Calculated minimum direct gaps (method HSE06+D3(BJ), code VASP) are tabulated for 9 crystals of two elements. Structure relaxation was done separately, with rev-vdW-DF2, before these calculations. Mean atomic masses are taken from the chemical formula, not calculated.

| crystal | mean atomic mass (u) | minimum direct gap (eV) |
|---|---|---|
| PF3 (P6_3) | 21.99 | 7.5 |
| SiP (P-3m1) | 29.53 | 2.7 |
| AuCl3 (P2_1/c) | 75.83 | 2.4 |
| AsS (C2/c) | 53.49 | 2.3 |
| Sb2S3 (Pnma) | 67.94 | 1.8 |
| AuBr3 (P2_1/c) | 109.17 | 1.7 |
| Lu2S3 (Pnma) | 89.22 | 1.4 |
| GaTe (P6_3/mmc) | 98.66 | 1.2 |
| AuI3 (P2_1/c) | 144.42 | 1.1 |

PF3 has the largest minimum direct gap in the table (7.5 eV), and AuI3 has the smallest minimum direct gap (1.1 eV). A larger minimum direct gap mostly goes with a lower mean atomic mass. AuCl3 has a larger minimum direct gap than AsS, 2.4 eV against 2.3 eV, but a higher mean atomic mass, 75.83 u against 53.49 u. This runs against the trend.